For 7 point defects in crystals that contain arsenic, the gap between filled and empty levels and maximum atomic spin moment were calculated with LAK, using VASP, and the results are collected in the table. The structures used here had been relaxed beforehand with a different method, PBEsol.

```
crystal    crystal structure                                                    defect  gap between filled and empty levels (eV)  max. spin moment of an atom (μB)
AlAs             zinc blende                              Al vacancy, cell of 31 atoms                                      0.30                              0.29
Al5As4P                  R3m                As vacancy (site 1 of 4), cell of 39 atoms                                      0.00                              0.08
AlIn3As3P               P3m1                In vacancy (site 1 of 3), cell of 31 atoms                                      0.00                              0.35
Al2Ga3As5                R3m                As vacancy (site 3 of 5), cell of 29 atoms                                      0.00                              0.09
Al3SbAs2                Imm2                              Sb vacancy, cell of 29 atoms                                      0.31                              0.07
As2Se3                     –  As-on-Se antisite (site 1 of 2), sheet, cell of 30 atoms                                      0.94                              0.32
AlIn4AsP4                R3m                         As interstitial, cell of 31 atoms                                      0.04                              0.23
```

In these data the gap between filled and empty levels does not follow the maximum atomic spin moment in any evident way. If only the 3 crystals that contain phosphorus are taken, the mean gap between filled and empty levels is 0.01 eV. For the crystals that remain it is 0.39 eV.